Point defects in crystals that contain potassium: calculated maximum shift of a host atom and outward shift of the neighbours

For 12 point defects in crystals that contain potassium, the maximum shift of a host atom and outward shift of the neighbours were calculated with PET-OMat-S, using UPET. The results are given in the following table.

```
crystal,crystal structure,defect,max. shift of a host atom (Å),mean outward shift of neighbours (Å)
KSn2Br5,I4/mcm,"Sn vacancy, cell of 31 atoms",1.074,0.092
K3NaCr2O8,P-3m1,"Cr vacancy, cell of 27 atoms",0.644,-0.333
KSnP,P6_3mc,"P vacancy, cell of 23 atoms",0.459,0.440
K2BrCl,P4/mmm,"Br vacancy, cell of 31 atoms",0.367,0.069
K4ZnP2,R-3m,"K vacancy (10-fold site), +1% biaxial strain in the (0001) plane, cell of 27 atoms",0.353,-0.112
CsK3IBr3,Pm-3m,"K vacancy, cell of 31 atoms",0.309,0.223
K2CuAs,Cmcm,"As vacancy, cell of 31 atoms",0.256,-0.079
K2PdCl4,P4/mmm,"Cl vacancy, +0.75% biaxial strain in the (001) plane, cell of 27 atoms",0.148,0.082
KMgF3,cubic perovskite,"Mg vacancy, cell of 39 atoms",0.132,0.098
K2NaGaP2,Ibam,"Ga-on-P antisite, cell of 24 atoms",0.119,0.000
KNaLi2Se2,P4mm,"K-on-Na antisite, cell of 24 atoms",0.093,0.025
KInBr2,P-3m1,"In-on-K antisite, cell of 36 atoms",0.032,0.001
```

No clear relation between the maximum shift of a host atom and the outward shift of the neighbours was evident in this table. Among the crystals in the table, 3 contain sodium. Their mean outward shift of the neighbours was −0.103 Å, while that of the others was 0.090 Å. The largest outward shift of the neighbours in the table was found for the P vacancy in KSnP (0.440 Å), the smallest for the Cr vacancy in K3NaCr2O8 (−0.333 Å).